For 18 crystals that contain selenium, the densities were calculated with PBE using the unnamed code and are given below. Unlike the other columns, the mean atomic mass requires no calculation beyond the formula.

| crystal | structure | mean atomic mass (u) | density (g/cm³) |
|---|---|---|---|
| B7Se | Pm-3m | 19.3 | 2.5 |
| Be4Se3 | P-62m | 39.0 | 2.9 |
| ZnBe3Se4 | P3m1 | 51.0 | 4.5 |
| BeSe3 | P-42_1m | 61.5 | 3.9 |
| Ga3Se | I4/mmm | 72.0 | 5.7 |
| Ga3Se | Cu3Au type | 72.0 | 5.6 |
| GeSe2 | I-42d | 76.9 | 4.3 |
| Zn2CdSe3 | I-4m2 | 80.0 | 5.2 |
| GaInPdSe2 | P4/mmm | 89.8 | 5.1 |
| ScInTeSe | P4/mmm | 91.6 | 5.8 |
| Nb2WSe5 | Cmcm | 95.6 | 6.1 |
| Sb2Se3 | P-3m1 | 96.1 | 5.3 |
| Nb2PtSe5 | P3m1 | 97.0 | 7.0 |
| HfSn3Se8 | C2/m | 97.2 | 5.3 |
| BeBi2Se6 | P-3m1 | 100.1 | 7.0 |
| InHgSe2 | I4/mcm | 118.3 | 7.2 |
| Bi2Se3 | I4mm | 131.0 | 6.7 |
| Tl2Se | antifluorite | 162.6 | 7.5 |

The density and the mean atomic mass tend to rise together: a higher density usually comes with a higher mean atomic mass. Ga3Se (I4/mmm) does not follow this tendency: its density is higher than that of GaInPdSe2 (5.7 g/cm³ compared with 5.1 g/cm³), yet its mean atomic mass is lower (72.0 u compared with 89.8 u). Although its atoms are heavier, GaInPdSe2 is less dense than Ga3Se (I4/mmm) because they take up more room, with a volume per atom of 29.14 Å³ against 20.96 Å³. Tl2Se shows the highest density in the table, 7.5 g/cm³, while B7Se shows the lowest, 2.5 g/cm³.